The table below lists the volume per atom and maximum zone-centre phonon frequency without LO shift of 8 crystals that contain ruthenium, calculated at the CHGNet 0.3.0 level with the chgnet package. Mean atomic masses are taken from the formulae rather than from the calculations.

```
crystal     structure  volume per atom (Å³)  mean atomic mass (u)  max. phonon at Γ, no LO shift (cm⁻¹)
ZrRu        CsCl type                 17.63                 96.15                                  44.2
LaRu3Si2       P6/mmm                 16.94                 83.05                                 334.3
TaRu        CsCl type                 16.05                141.01                                  39.8
RuWO5            Amm2                 13.53                 52.13                                 737.1
NiRu           P4/mmm                 12.33                 79.88                                 181.3
SrTiRu2O6      P4/mmm                 11.75                 43.36                                 757.0
IrRuO4           Cmmm                 10.86                 59.55                                 601.3
Li4Co3RuO8       R-3m                  8.61                 27.10                                 568.1
```

A larger volume per atom tends to go with a higher mean atomic mass, although not in every case. ZrRu and TaRu are an exception: the volume per atom of ZrRu is larger (17.63 Å³ against 16.05 Å³), but its mean atomic mass of 96.15 u is lower than that of TaRu (141.01 u). The 4 crystals that contain oxygen have a mean volume per atom of 11.19 Å³, against 15.74 Å³ for the remainder.